**Substitution energy and density of states near the Fermi level of niobium-doped crystals**

The table below lists the substitution energy and density of states near the Fermi level of 7 niobium-doped crystals, all calculated with LDA in VASP.

| crystal | crystal structure | defect | substitution energy (eV) | DOS within 0.4 eV of the Fermi level (states/eV per atom) |
|---|---|---|---|---|
| ZrTiN2 | R-3m | Nb-doped, cell of 28 atoms | 1.240 | 0.4 |
| ZrCo2 | cubic Laves | Nb-doped, cell of 24 atoms | 0.637 | 1.2 |
| Ti5Al2C3 | R-3m | Nb-doped, cell of 40 atoms | 0.207 | 0.4 |
| TaVC2 | R-3m | Nb-doped, cell of 28 atoms | 0.083 | 0.4 |
| TiTa3C3 | R3m | Nb-doped, cell of 28 atoms | 0.026 | 0.4 |
| VO2 | P4_2/mnm | Nb-doped, cell of 24 atoms | -0.995 | 0.6 |
| MoN | P6_3/mmc | Nb-doped, cell of 32 atoms | -1.636 | 0.4 |

The substitution energy ranges from -1.636 eV for Nb-doped MoN to 1.240 eV for Nb-doped ZrTiN2. If the crystals are sorted by density of states near the Fermi level, their substitution energy shows no clear pattern. Among the entries, 3 crystals contain titanium. Their substitution energy averages 0.491 eV, while the others average -0.478 eV.

The defect energies refer to atoms exchanged with the pure elements, and the defects themselves are neutral.